The table holds calculated band gap and formation energy of 13 crystals of space group R3 that contain fluorine. Method: PBE. Program: VASP 6.6.1. The column for mean atomic mass is not a result of the calculations. It is taken from the formula.

```
crystal,band gap (eV),mean atomic mass (u),formation energy (eV/atom)
NaTeH6O6F,3.592,18.1,-1.23
Ti2Ni2As3F3,0.000,49.5,-1.20
Ba3Mg2ZnB3O9F3,3.948,36.2,-2.84
Ti2Ni2N3F3,0.270,31.2,-1.36
CsTlPb2F6,3.477,86.6,-2.32
Ba3MgZn2B3O9F3,3.760,38.1,-2.71
CsInPb2F6,3.595,77.6,-2.30
Cu3PO4F3,0.000,31.1,-1.38
CsNaPb2F6,3.768,68.4,-2.49
Pt3PO4F3,0.448,67.0,-0.86
Co3PO4F3,0.342,29.9,-1.46
Sn3PO4F3,3.844,46.2,-2.05
Ti2Ni2P3F3,0.000,36.3,-1.32
```

Crystals with a higher formation energy mostly have a smaller band gap. Pt3PO4F3 and Cu3PO4F3 break the trend. The formation energy is higher for Pt3PO4F3 (-0.86 eV/atom) than for Cu3PO4F3 (-1.38 eV/atom). The band gap is larger for Pt3PO4F3 (0.448 eV) than for Cu3PO4F3 (0.000 eV).

PBE usually gives band gaps below the measured values.